Below are density of states near the Fermi level and mean nearest-neighbour distance of 8 crystals that contain zinc. They come from r2SCAN calculations run in VASP.

```
crystal       structure  DOS within 0.2 eV of the Fermi level (states/eV per atom)  mean nearest-neighbour distance (Å)
Sc2ZnGa          P4/mmm                                                        0.6                                2.888
ZnAu2       cubic Laves                                                        0.3                                2.871
ZnCd3Te4           Cmmm                                                        0.2                                2.845
Zn2PH             P-6m2                                                        0.0                                2.302
ZnCuN      half-Heusler                                                        0.1                                2.199
ZnCu2O3           P-3m1                                                        0.7                                2.108
ZnGeB4             Pmmm                                                        0.2                                2.005
Zn2CuGeO4           R3m                                                        0.4                                1.955
```

Sc2ZnGa has the largest mean nearest-neighbour distance in the table, at 2.888 Å. Zn2CuGeO4 has the smallest, at 1.955 Å. No clear pattern links the density of states near the Fermi level to the mean nearest-neighbour distance in this set.